# Table of minimum optical phonon frequency, volume per atom and maximum zone-centre phonon frequency without LO shift: crystals of two elements

Below are the minimum optical phonon frequency, volume per atom and maximum zone-centre phonon frequency without LO shift of 14 crystals of two elements, all calculated in UPET at the PET-MAD-S 1.6+D3(BJ) level.

```
crystal              min. optical phonon at Γ (cm⁻¹)  volume per atom (Å³)  max. phonon at Γ, no LO shift (cm⁻¹)
BN (wurtzite)                                 463.55                  5.85                                  1151
AlH3 (R-3c)                                   310.94                  8.21                                  2090
Al2O3 (R-3c)                                  308.28                  8.44                                   754
SiC (wurtzite)                                261.29                 10.26                                   835
ZnO (wurtzite)                                 90.08                 11.68                                   552
SiO2 (P6_222)                                 -85.08                 13.59                                  1159
CuCl (wurtzite)                                33.52                 18.78                                   280
SnS2 (CdI2 type)                              203.22                 22.89                                   354
GaSe (P-6m2)                                   18.27                 24.38                                   305
GaSe (P6_3/mmc)                                18.51                 24.41                                   304
AlSe (P-6m2)                                   28.00                 24.92                                   456
InSe (C2/m)                                    57.17                 26.88                                   227
GaTe (C2/m)                                    43.76                 30.32                                   294
K2Te (antifluorite)                           112.71                 43.93                                   117
```

Crystals with a larger volume per atom mostly have a lower maximum zone-centre phonon frequency without LO shift. AlSe goes against this: its volume per atom is larger than that of CuCl (24.92 Å³ against 18.78 Å³), yet its maximum zone-centre phonon frequency without LO shift is higher (456 cm⁻¹ against 280 cm⁻¹). A further exception concerns SiO2 and Al2O3. Although the volume per atom of SiO2 is larger (13.59 Å³ against 8.44 Å³), its maximum zone-centre phonon frequency without LO shift is higher (1159 cm⁻¹ against 754 cm⁻¹). The largest volume per atom belongs to K2Te (43.93 Å³), the smallest to BN (5.85 Å³). The 3 crystals that contain oxygen have a mean volume per atom of 11.24 Å³, the others one of 21.89 Å³. Imaginary phonon frequencies appear in the table with a negative sign. Where they occur, the structure is not stable in this form.